### Arsenic-doped crystals: calculated change in volume per atom and distance to the site's neighbours

We consider 9 arsenic-doped crystals. Their change in volume per atom and distance to the site's neighbours were calculated at the PET-OMat-S+D3(BJ) level with UPET and are listed in the table.

| crystal | crystal structure | defect | change in volume (%) | mean distance to neighbours (Å) |
|---|---|---|---|---|
| GaCuSe2 | I-42d | As-doped, cell of 32 atoms | 1.3 | 2.60 |
| WSeS | P-6m2 | As-doped, cell of 24 atoms | 0.2 | 2.57 |
| Mg2Zn2HgSe5 | I-4m2 | As-doped, cell of 50 atoms | 0.2 | 2.49 |
| SiGe | P3m1 | As-doped, cell of 36 atoms | 0.1 | 2.44 |
| In4Se3S | P3m1 | As-doped, cell of 32 atoms | −0.3 | 2.60 |
| GaSe | P6_3/mmc | As-doped, cell of 32 atoms | −0.5 | 2.42 |
| WTeS | P-3m1 | As-doped, −2.25% biaxial strain in the (0001) plane, cell of 24 atoms | −0.5 | 2.58 |
| LaBiTe2O | P4/nmm | As-doped, cell of 30 atoms | −0.7 | 2.60 |
| GaInTeSe | R3m | As-doped, cell of 28 atoms | −1.6 | 2.45 |

For these crystals, knowing the distance to the site's neighbours says little about the change in volume per atom. The values of the change in volume per atom span a range between As-doped GaInTeSe, at −1.6 %, and As-doped GaCuSe2, at 1.3 %. The 3 crystals that contain tellurium have a mean change in volume per atom of −0.9 %, the others one of 0.2 %.